For 13 crystals that contain indium, the densities of states near the Fermi level given below were calculated at the optB88-vdW level using VASP. All calculations start from geometries previously relaxed with PBE. The mean atomic mass is not a calculated result but follows directly from the chemical formula.

| crystal | structure | DOS within 0.2 eV of the Fermi level (states/eV per atom) | mean atomic mass (u) |
|---|---|---|---|
| InAu2 | P6_3/mmc | 0.304 | 169.59 |
| InBi | P4/nmm | 0.271 | 161.90 |
| LaInAu | P-62m | 0.513 | 150.23 |
| Sr2In2SnPb | P3m1 | 0.310 | 121.80 |
| LaInRh | P-62m | 0.792 | 118.88 |
| Sr2GaIn2Pb | P3m1 | 0.533 | 113.63 |
| InAg2 | P6_3/mmc | 0.268 | 110.19 |
| InCuTe2 | C2/m | 0.670 | 108.39 |
| Sr2AlIn2Pb | P3m1 | 0.563 | 106.51 |
| In2SbP | R3m | 0.068 | 95.59 |
| InCuPd | P3m1 | 0.372 | 94.93 |
| InCu2 | P6_3/mmc | 0.202 | 80.64 |
| InNiCu | P3m1 | 0.505 | 79.02 |

Within this set, the density of states near the Fermi level shows no consistent dependence on the mean atomic mass. Of all entries, the density of states near the Fermi level is highest for LaInRh, at 0.792 states/eV per atom, and lowest for In2SbP, at 0.068 states/eV per atom.